# Computed maximum atomic spin moment and gap between filled and empty levels for point defects in crystals that contain oxygen

Listed below are 9 point defects in crystals that contain oxygen together with their maximum atomic spin moment and gap between filled and empty levels. These values were obtained from SCAN calculations in VASP. The calculations were performed on structures that had been relaxed beforehand with LDA.

```
crystal    crystal structure                                      defect  max. spin moment of an atom (μB)  gap between filled and empty levels (eV)
MgScGaO4                 R3m                  Pb-doped, cell of 28 atoms                               0.2                                     0.000
ZnCdO2                 P-4m2            F interstitial, cell of 33 atoms                               0.3                                     0.117
RbLiO               P6_3/mmc                  Pb-doped, cell of 24 atoms                               0.4                                     0.543
YClO                  P4/nmm                 Y vacancy, cell of 23 atoms                               0.5                                     0.155
Al2O3                   C2/m  Al vacancy (6-fold site), cell of 29 atoms                               0.5                                     0.048
BaTiO3      cubic perovskite                                       25% V                               0.8                                     0.000
Li2TaNbO6                 R3                Nb vacancy, cell of 39 atoms                               0.9                                     0.000
ZrHf3O8                 Pmm2                   V-doped, cell of 24 atoms                               1.0                                     0.807
Li7TaO6                   R3                                    14.3% Ni                               1.0                                     0.000
```

The maximum atomic spin moment and the gap between filled and empty levels of these crystals do not appear to be related in any clear way.